## Crystals of space group Pmm2: density, shear modulus and bulk modulus

For this report, the density, shear modulus and bulk modulus of 16 crystals of space group Pmm2 were calculated with PET-OMAD-S using UPET, and the results are collected in the following table.

```
crystal     density (g/cm³)  shear modulus (GPa)  bulk modulus (GPa)
AgIrRu2                14.6                 96.1                 260
HfTa2NbC4              12.6                156.6                 280
Ag2AuSn                11.8                  9.4                  96
TaVN2                  11.3                214.7                 308
GePb6C5                 9.5                 42.4                  79
Ti2WMoCN                9.1                 90.2                 209
TaNb5C6                 8.8                113.4                 261
Cu6SiSn                 8.6                 46.4                 130
TiTa2VSi4               8.1                 60.3                 173
AlIn3SbAs3              5.3                 25.8                  53
InBAsP                  5.2                 40.0                  89
Zn6Te2SeS3              5.1                 27.4                  63
MgZn5Se6                5.0                 24.9                  59
AlInSbP                 4.5                 25.7                  58
Al4Sb3P                 3.9                 29.7                  56
Al4As3P                 3.4                 37.2                  71
```

In most cases, the crystals with a higher density are also the ones whose bulk modulus is higher, so the two properties tend to rise together. An example that breaks the trend is AlIn3SbAs3, whose density of 5.3 g/cm³ is higher than the 3.4 g/cm³ of Al4As3P, but whose bulk modulus of 53 GPa is lower than the 71 GPa of Al4As3P. The crystals Ag2AuSn and TaNb5C6 break the pattern as well, since Ag2AuSn combines the higher density of the two (11.8 g/cm³ vs. 8.8 g/cm³) with a lower bulk modulus (96 GPa vs. 261 GPa). The density ranges from 3.4 g/cm³ for Al4As3P, which has the lowest density, up to 14.6 g/cm³ for AgIrRu2, which has the highest density. Taking only the 4 crystals that contain phosphorus, the mean density is 4.2 g/cm³, while for the remaining crystals it is 9.2 g/cm³.